## Calculated defect formation energy and gap between filled and empty levels of point defects in crystals that contain selenium

For 8 point defects in crystals that contain selenium, the defect formation energy and gap between filled and empty levels were calculated with r2SCAN using GPAW, and the results are collected in the following table.

<table>
<tr><th>crystal</th><th>crystal structure</th><th>defect</th><th>defect formation energy (eV)</th><th>gap between filled and empty levels (eV)</th></tr>
<tr><td>Mg2BeSeS2</td><td>P3m1</td><td>Mg-on-Be antisite, cell of 24 atoms</td><td>-1.56</td><td>3.1</td></tr>
<tr><td>Ga2BiSe4</td><td>P4/nnc</td><td>Ga interstitial, cell of 29 atoms</td><td>1.31</td><td>0.0</td></tr>
<tr><td>KPt2Se3</td><td>R-3m</td><td>Se vacancy, cell of 23 atoms</td><td>2.85</td><td>0.1</td></tr>
<tr><td>Zn2SeS</td><td>R3m</td><td>Se-on-S antisite, cell of 28 atoms</td><td>0.26</td><td>2.1</td></tr>
<tr><td>AlGaAg2Se4</td><td>I-4</td><td>Ag-on-Al antisite, cell of 32 atoms</td><td>3.52</td><td>0.0</td></tr>
<tr><td>Ge6Te5Se</td><td>Cm</td><td>Te vacancy (site 1 of 5), cell of 35 atoms</td><td>2.51</td><td>0.3</td></tr>
<tr><td>Ga2Se3</td><td>Cc</td><td>Ga vacancy (site 2 of 2), cell of 29 atoms</td><td>1.49</td><td>0.1</td></tr>
<tr><td>Pb4Se3S</td><td>P4/mmm</td><td>Se-on-S antisite, cell of 32 atoms</td><td>-0.04</td><td>0.5</td></tr>
</table>

As a rule, though not without exceptions, the crystals whose defect formation energy is higher are those whose gap between filled and empty levels is smaller. Not every pair follows this rule. With 2.85 eV against 1.31 eV, the Se vacancy in KPt2Se3 has a higher defect formation energy than the Ga interstitial in Ga2BiSe4, but its gap between filled and empty levels is larger: 0.1 eV compared with 0.0 eV. Averaged over the 3 crystals that contain sulfur, the defect formation energy is -0.45 eV. For the remaining crystals the mean is 2.34 eV. The values of defect formation energy span the interval between the Mg-on-Be antisite in Mg2BeSeS2, at -1.56 eV, and the Ag-on-Al antisite in AlGaAg2Se4, at 3.52 eV. Defect energies here refer to neutral defects and to atoms exchanged with the pure elements.